This data set lists the product of resistivity and mean free path, density of states near the Fermi level, c-axis Drude plasma energy and mean nearest-neighbour distance of 8 elemental crystals. All values were calculated with LDA in SIESTA.

```
crystal  structure  resistivity × mean free path (×10⁻¹⁶ Ω m²)  DOS within 0.2 eV of the Fermi level (states/eV per atom)  c-axis Drude plasma energy (eV)  mean nearest-neighbour distance (Å)
Ti             hcp                                        11.0                                                       1.04                            4.122                               2.8139
Bi             hcp                                         7.5                                                       0.60                            9.131                               3.4375
Al        I4_1/amd                                         4.8                                                       0.49                           13.290                               2.6982
Sn        I4_1/amd                                         8.2                                                       0.46                            8.607                               3.0177
In          I4/mmm                                         6.7                                                       0.44                           10.626                               3.2524
Tl             hcp                                        10.7                                                       0.39                            8.910                               3.3429
Si        I4_1/amd                                         6.1                                                       0.35                           10.852                               2.4680
Ag             hcp                                         7.9                                                       0.27                            9.331                               2.8136
```

Al has the highest c-axis Drude plasma energy of all entries, at 13.290 eV. At the other end is Ti, with 4.122 eV. On the whole, product of resistivity and mean free path and c-axis Drude plasma energy move in opposite directions: where the product of resistivity and mean free path is larger, the c-axis Drude plasma energy tends to be lower. Tl and Sn go against this tendency. The product of resistivity and mean free path of Tl is larger (10.7 ×10⁻¹⁶ Ω m² compared with 8.2 ×10⁻¹⁶ Ω m²), but its c-axis Drude plasma energy, at 8.910 eV, is higher than the 8.607 eV of Sn.